The table below lists the volume per atom and density of 12 elemental crystals, calculated with HSE06 in the unnamed plane-wave code.

| crystal | structure | volume per atom (Å³) | density (g/cm³) |
|---|---|---|---|
| Sn | Fmmm | 26.899 | 7.328 |
| In | Cmcm | 26.853 | 7.100 |
| Ta | Fd-3m | 18.542 | 16.205 |
| Nb | Fd-3m | 18.517 | 8.332 |
| Ag | hcp | 17.741 | 10.096 |
| Ti | Ibam | 17.270 | 4.603 |
| W | Ibam | 16.206 | 18.836 |
| Pt | I4/mmm | 15.291 | 21.185 |
| Ir | I4/mmm | 14.461 | 22.072 |
| V | Pm-3n | 13.271 | 6.374 |
| Fe | hcp | 9.589 | 9.671 |
| C | diamond | 5.571 | 3.580 |

The volume per atom ranges from 5.571 Å³ for C to 26.899 Å³ for Sn. A comparison of the volume per atom with the density reveals no clear trend for the crystals listed. Density follows directly from two quantities, the mean atomic mass and the volume per atom, as their ratio. When these are expressed in u and Å³, respectively, the factor 1.6605 converts the ratio to g/cm³. Comparable values of the volume per atom (18.542 Å³ for Ta, 18.517 Å³ for Nb) are accompanied by distinctly different values of the density (16.205 g/cm³ and 8.332 g/cm³).